This table collects r2SCAN results for the density of states near the Fermi level and change in volume per atom of 12 point defects in crystals that contain silicon. I performed the calculations with the unnamed plane-wave code.

<table>
<tr><th>crystal</th><th>crystal structure</th><th>defect</th><th>DOS within 0.4 eV of the Fermi level (states/eV per atom)</th><th>change in volume (%)</th></tr>
<tr><td>NbSi2</td><td>P6_422</td><td>11.1% Cr</td><td>0.3</td><td>-2.0</td></tr>
<tr><td>NiPtSi2</td><td>Pmn2_1</td><td>12.5% Fe</td><td>0.3</td><td>-0.3</td></tr>
<tr><td>Ta2Si</td><td>I4/mcm</td><td>Ti-doped, cell of 24 atoms</td><td>0.5</td><td>-0.3</td></tr>
<tr><td>CoPtSiGe</td><td>Pm</td><td>12.5% Ga</td><td>0.3</td><td>0.6</td></tr>
<tr><td>Co2Si</td><td>Pnma</td><td>Fe-doped, cell of 24 atoms</td><td>0.6</td><td>0.6</td></tr>
<tr><td>Ti3WSi2Ge2</td><td>Pm</td><td>As-doped, cell of 32 atoms</td><td>0.5</td><td>0.6</td></tr>
<tr><td>CoNi3MoSi7</td><td>R3m</td><td>Ge-doped, cell of 36 atoms</td><td>0.4</td><td>0.8</td></tr>
<tr><td>ZrTiSi4</td><td>Amm2</td><td>As-doped, cell of 30 atoms</td><td>0.3</td><td>0.8</td></tr>
<tr><td>ZrTi3Si8</td><td>Amm2</td><td>6.25% Ge</td><td>0.3</td><td>0.9</td></tr>
<tr><td>Si2GeC</td><td>P3m1</td><td>B-doped, cell of 48 atoms</td><td>0.1</td><td>1.0</td></tr>
<tr><td>PtSi</td><td>Pnma</td><td>12.5% Zr</td><td>0.4</td><td>3.3</td></tr>
<tr><td>Co3Si</td><td>P6_3/mmc</td><td>Sn-doped, cell of 24 atoms</td><td>0.9</td><td>8.7</td></tr>
</table>

In these data, knowing the change in volume per atom of a crystal says little about its density of states near the Fermi level.